# Crystals of space group Pmm2 and their formation energy, maximum zone-centre phonon frequency without LO shift and bulk modulus

The table below lists formation energy, maximum zone-centre phonon frequency without LO shift and bulk modulus for 12 crystals of space group Pmm2. All values are calculated, using SevenNet-l3i5 in SevenNet 0.13.0.

```
crystal      formation energy (eV/atom)  max. phonon at Γ, no LO shift (cm⁻¹)  bulk modulus (GPa)
RhRu11                           0.0028                                   236              301.37
Cu5AuSn2                        -0.0006                                   198              100.54
IrRu11                          -0.0117                                   233              317.91
FeCoNi                          -0.0296                                   265              152.61
MnFe2Ni7Pd2                     -0.0595                                   274              168.17
AlCu6Ge                         -0.1096                                   281              135.58
AlGaCu6                         -0.1596                                   286              133.91
Cu3Pt3SnSb                      -0.1835                                   180              129.31
Mg2Cd2TeSe3                     -0.8571                                   266               40.71
Zr2HfVN4                        -1.5126                                   529              251.89
Ca2In2O5                        -2.0861                                   676               83.97
SrHfTiPbO6                      -2.8426                                   757              121.52
```

For maximum zone-centre phonon frequency without LO shift, SrHfTiPbO6 is at the top with 757 cm⁻¹. Cu3Pt3SnSb is at the bottom with 180 cm⁻¹. If you sort by formation energy, the maximum zone-centre phonon frequency without LO shift mostly drops as you go. A higher formation energy tends to mean a lower maximum zone-centre phonon frequency without LO shift. FeCoNi and Cu3Pt3SnSb go against this. FeCoNi has the higher formation energy of the two (-0.0296 eV/atom against -0.1835 eV/atom), but its maximum zone-centre phonon frequency without LO shift is higher: 265 cm⁻¹ against 180 cm⁻¹. There is a further exception in AlCu6Ge and Mg2Cd2TeSe3. AlCu6Ge has the higher formation energy (-0.1096 eV/atom against -0.8571 eV/atom), but its maximum zone-centre phonon frequency without LO shift of 281 cm⁻¹ is higher than the 266 cm⁻¹ of Mg2Cd2TeSe3. Calculations like these cannot show that every crystal here can be made. Some of them are only known on paper.